# Crystals that contain vanadium: calculated degree of spin polarisation near the Fermi level and net spin moment per atom

Here we present degree of spin polarisation near the Fermi level and net spin moment per atom for 7 crystals that contain vanadium, all calculated with r2SCAN in VASP. Before the calculations, the structures were relaxed using PBE.

| crystal | structure | degree of spin polarisation (%) | net moment per atom (μB) |
|---|---|---|---|
| NaLuVO4 | I4mm | 100 | 0.1 |
| VAl2BiO6 | R3 | 100 | 0.2 |
| HfV2O6 | P-3m1 | 100 | 0.2 |
| VCdN2 | R-3m | 100 | 0.2 |
| VWN2 | P4/mmm | 10 | 0.4 |
| VN | zinc blende | 70 | 0.6 |
| VCo2Pb | Heusler | 99 | 0.7 |

In this set, the net spin moment per atom spans 0.1 μB (NaLuVO4) to 0.7 μB (VCo2Pb). As a general tendency, the degree of spin polarisation near the Fermi level is lower in crystals whose net spin moment per atom is larger. VCo2Pb and VWN2 go against this trend: VCo2Pb has the larger net spin moment per atom of the two (0.7 μB against 0.4 μB), yet its degree of spin polarisation near the Fermi level is higher (99 % against 10 %).